### The effective hole mass and mean nearest-neighbour distance of crystals that contain chlorine

This step of the workflow collects the effective hole mass and mean nearest-neighbour distance of 16 crystals that contain chlorine, each calculated with PBEsol using GPAW.

\begin{tabular}{lrrr}
\hline
crystal & structure & hole mass (mₑ) & mean nearest-neighbour distance (Å) \\
\hline
Rb2CaSnBrCl5 & Amm2 & 0.4 & 2.85 \\
Cu2ICl & P3m1 & 0.4 & 2.37 \\
ZrVCl6 & Fm-3m & 2.7 & 2.41 \\
Cs2LiInCl6 & P4/mmm & 1.7 & 2.69 \\
Cu4BrCl3 & P-43m & 0.6 & 2.32 \\
Cs2Pb2Br3Cl3 & R-3m & 0.1 & 3.09 \\
MgHCl & P6\_3/mmc & 0.8 & 2.03 \\
Li2AuCl3 & Cmcm & 1.1 & 2.44 \\
Cs2CdSnBr5Cl & Amm2 & 0.2 & 2.95 \\
Rb2CdCl4 & I4/mmm & 0.7 & 2.76 \\
Cs2SnPbBr2Cl4 & I4/mmm & 0.1 & 3.02 \\
Li2HCl & R-3m & 0.7 & 2.30 \\
Cs2CuBiCl6 & Fm-3m & 0.4 & 2.73 \\
Cs2InAgBr2Cl4 & I4/mmm & 0.5 & 2.81 \\
KClF2 & R-3m & 2.4 & 2.08 \\
Tl2BiAsCl8 & Immm & 0.5 & 2.62 \\
\hline
\end{tabular}

A similar mean nearest-neighbour distance does not mean a similar effective hole mass here. The mean nearest-neighbour distance is 2.37 Å for Cu2ICl and 2.41 Å for ZrVCl6, while the effective hole mass is 0.4 mₑ and 2.7 mₑ. The effective hole mass mostly runs against the mean nearest-neighbour distance, so that a larger mean nearest-neighbour distance tends to come with a smaller effective hole mass. This does not hold for Rb2CdCl4 and Cu2ICl. Although Rb2CdCl4 has the larger mean nearest-neighbour distance of the two (2.76 Å against 2.37 Å), its effective hole mass is larger, at 0.7 mₑ against 0.4 mₑ. The 6 crystals that contain bromine have a mean effective hole mass of 0.3 mₑ, against 1.1 mₑ for the rest.